Electron affinity, band gap, surface energy and ionisation energy of films that contain aluminium

We ran PBEsol calculations in Quantum ESPRESSO for 17 films that contain aluminium. The table shows the resulting electron affinity, band gap, surface energy and ionisation energy.

| crystal | crystal structure | film | electron affinity (eV) | band gap (eV) | surface energy (J/m²) | ionisation energy (eV) |
|---|---|---|---|---|---|---|
| Al2S3(0001) | R-3c | 8.2 Å | 4.7 | 2.349 | 0.144 | 7.02 |
| Al2Ga2P3Cl3(100) | C2 | 20.5 Å | 4.4 | 1.153 | 0.498 | 5.60 |
| AlIn2SbP2(010) | Imm2 | 4.2 Å | 3.6 | 0.904 | 0.540 | 4.55 |
| Al2Ga3As5(100) | I-4m2 | 4.0 Å | 3.8 | 1.612 | 0.614 | 5.42 |
| CaLiAlF6(11-20) | P312 | 5.0 Å | 2.1 | 6.264 | 0.710 | 8.37 |
| AlGa2P3(100) | I-4m2 | 3.9 Å | 3.8 | 1.979 | 0.744 | 5.74 |
| Al2InAsP2(100) | Imm2 | 6.0 Å | 5.0 | 0.441 | 0.863 | 5.41 |
| Al2In2AsN3(010) | Cm | 7.0 Å | 4.3 | 0.899 | 0.892 | 5.23 |
| AlGa2AsP2(010) | Imm2 | 5.9 Å | 5.1 | 0.201 | 0.906 | 5.32 |
| Al2AsP(11-20) | R3m | 5.9 Å | 5.2 | 0.254 | 0.942 | 5.46 |
| Al2GaAsP2(010) | Imm2 | 17.6 Å | 4.4 | 0.865 | 1.025 | 5.31 |
| KTi2AlO6(110) | Amm2 | 6.4 Å | 3.3 | 0.595 | 1.125 | 3.94 |
| AlIn3N4(11-20) | P3m1 | 8.6 Å | 4.8 | 0.619 | 1.388 | 5.38 |
| Al2Ga2SiO8(001) | C2/m | 7.4 Å | 5.0 | 1.686 | 1.547 | 6.68 |
| YAl2N3(110) | Cmc2_1 | 5.0 Å | 1.8 | 1.748 | 1.669 | 3.51 |
| GaAlN2(100) | Pca2_1 | 10.9 Å | 3.5 | 2.187 | 2.044 | 5.74 |
| Li3Al2GaO6(010) | C2/m | 8.5 Å | 2.7 | 3.412 | 2.062 | 6.07 |

- Sorting by electron affinity does not bring any clear order into the surface energy.
- The highest surface energy in the table belongs to Li3Al2GaO6(010), at 2.062 J/m². The lowest belongs to Al2S3(0001), at 0.144 J/m².
- Averaged over the 3 crystals that contain oxygen, the surface energy is 1.578 J/m². For the rest it is 0.927 J/m².